I calculated the density of states near the Fermi level and density for 10 crystals that contain aluminium with revPBE, using SIESTA, and list the results below.

```
crystal                    DOS within 0.2 eV of the Fermi level (states/eV per atom)  density (g/cm³)
Al2Pt (P4/mmm)                                                                  0.43              7.6
Al2AgPd (Heusler)                                                               0.21              7.0
Al4TeSe2S (Cm)                                                                  0.05              3.4
AlInO3 (cubic perovskite)                                                       0.27              6.0
Al2CdPd (Heusler)                                                               0.58              6.6
Al2NiCu (P4/mmm)                                                                0.24              5.7
AlCu2Ru (F-43m)                                                                 0.39              8.0
BaAl4 (I4/mmm)                                                                  0.26              3.4
Ta3AlC (Pm-3m)                                                                  1.34             12.1
AlBi3N4 (P-43m)                                                                 0.37              7.7
```

Where the density is higher, the density of states near the Fermi level tends to be higher too. The tendency does not hold for AlBi3N4 and Al2CdPd. Although AlBi3N4 has the higher density, 7.7 g/cm³ compared with 6.6 g/cm³, its density of states near the Fermi level of 0.37 states/eV per atom is lower than the 0.58 states/eV per atom of Al2CdPd. There is a further exception in my results. For Al2AgPd I obtain a density of 7.0 g/cm³ and a density of states near the Fermi level of 0.21 states/eV per atom, whereas for AlInO3 the values are 6.0 g/cm³ and 0.27 states/eV per atom. So Al2AgPd has the higher density, yet its density of states near the Fermi level is lower than that of AlInO3.

I expect the volumes from revPBE to be slightly too large and the densities therefore slightly too low.